# Lattice parameter a and formation energy across crystals of space group F-43m that contain oxygen

The table lists 20 crystals of space group F-43m that contain oxygen with their lattice parameter a and formation energy. All values come from PBE+U calculations run in VASP 6.6.1.

| crystal | a (Å) | formation energy (eV/atom) |
|---|---|---|
| MnNi5O8 | 8.34 | −1.17 |
| MnCoNi4O8 | 8.34 | −1.25 |
| MgNi5O8 | 8.31 | −1.30 |
| Ni6BiPO12 | 9.51 | −1.48 |
| Ni6SbPO12 | 9.42 | −1.55 |
| ZnFe4CoO8 | 8.53 | −1.69 |
| Mn4Sn4O13 | 9.96 | −1.72 |
| Mn5HgO8 | 8.84 | −1.76 |
| Mn4CdCoO8 | 8.73 | −1.78 |
| MnZnFe4O8 | 8.58 | −1.80 |
| Mn4CdFeO8 | 8.76 | −1.82 |
| Mn4FeCoO8 | 8.59 | −1.83 |
| Mn4ZnCoO8 | 8.57 | −1.85 |
| Cr6BiSbO12 | 9.95 | −1.88 |
| Mn4ZnFeO8 | 8.61 | −1.89 |
| MgMnFe4O8 | 8.58 | −1.98 |
| Cr4CdCoO8 | 8.63 | −2.12 |
| Mn4ZnAlO8 | 8.55 | −2.15 |
| TiNi4SiO8 | 8.27 | −2.16 |
| MnCr4CoO8 | 8.53 | −2.23 |

In the table, Mn4Sn4O13 has the largest lattice parameter a. That value is 9.96 Å. At the other end sits TiNi4SiO8, with 8.27 Å. For these crystals, the lattice parameter a and the formation energy show no clear link. The lattice parameter a of MgNi5O8 is 8.31 Å. That of TiNi4SiO8 is 8.27 Å, nearly the same. But their formation energy values, −1.30 eV/atom and −2.16 eV/atom, are clearly apart.